## Calculated mean nearest-neighbour distance and surface energy of films that contain copper

We consider here 8 films that contain copper, whose mean nearest-neighbour distance and surface energy were computed with SevenNet-0 in SevenNet 0.13.0 and are listed in the table that follows.

| crystal | crystal structure | film | mean nearest-neighbour distance (Å) | surface energy (J/m²) |
|---|---|---|---|---|
| Zr2Cu(001) | I4/mmm | 22.1 Å | 2.855 | 1.8 |
| NiCu(11-20) | R-3m | 5.0 Å | 2.396 | 1.8 |
| CoCu4(100) | C2/m | 10.9 Å | 2.485 | 1.5 |
| ScIn2Cu3O6(010) | C2/m | 4.9 Å | 1.892 | 0.8 |
| LuZnCuAs2(11-20) | P3m1 | 8.1 Å | 2.522 | 0.8 |
| In4CuAg(100) | I422 | 10.2 Å | 2.801 | 0.4 |
| CuS2(100) | Pnnm | 7.1 Å | 2.131 | 0.3 |
| CuI(10-10) | wurtzite | 3.6 Å | 2.528 | 0.1 |

The extremes of mean nearest-neighbour distance are found in Zr2Cu(001) (2.855 Å) and ScIn2Cu3O6(010) (1.892 Å). The surface energy does not appear to follow the mean nearest-neighbour distance in any consistent way here.